## Crystals of space group Cmcm and their calculated volume per atom and density

The table below contains 13 crystals of space group Cmcm, together with their volume per atom and density as calculated in tblite with GFN1-xTB. The mean atomic mass is not a result of the calculations, but follows directly from the formula.

```
crystal  mean atomic mass (u)  volume per atom (Å³)  density (g/cm³)
MoSe3                   83.22                23.366            5.914
Sn                     118.71                37.190            5.300
SiGe2                   57.78                23.527            4.078
NbW3S8                  75.08                16.829            7.408
C                       12.01                 6.023            3.312
Ag                     107.87                19.727            9.080
B3PN2                   15.24                10.810            2.340
Si3Sn                   50.74                24.233            3.477
B3P2N                   18.06                13.116            2.287
Ti3CN2                  30.60                 9.432            5.388
Pd                     106.42                16.345           10.812
Si3Ge                   39.22                22.491            2.896
Ge3Sn                   84.15                26.168            5.340
```

In most cases, the crystals with a higher mean atomic mass are also those with a larger volume per atom. The tendency does not hold for every pair. For Pd, the mean atomic mass is higher than for Si3Sn (106.42 u and 50.74 u), but the volume per atom is smaller (16.345 Å³ and 24.233 Å³). The tendency is also not followed by Ag relative to SiGe2. At 107.87 u, the mean atomic mass of Ag is higher than that of SiGe2 (57.78 u), whereas the volume per atom of Ag, at 19.727 Å³, is smaller than that of SiGe2, at 23.527 Å³. The mean volume per atom is 29.197 Å³ for the 3 crystals that contain tin and 16.167 Å³ for the others.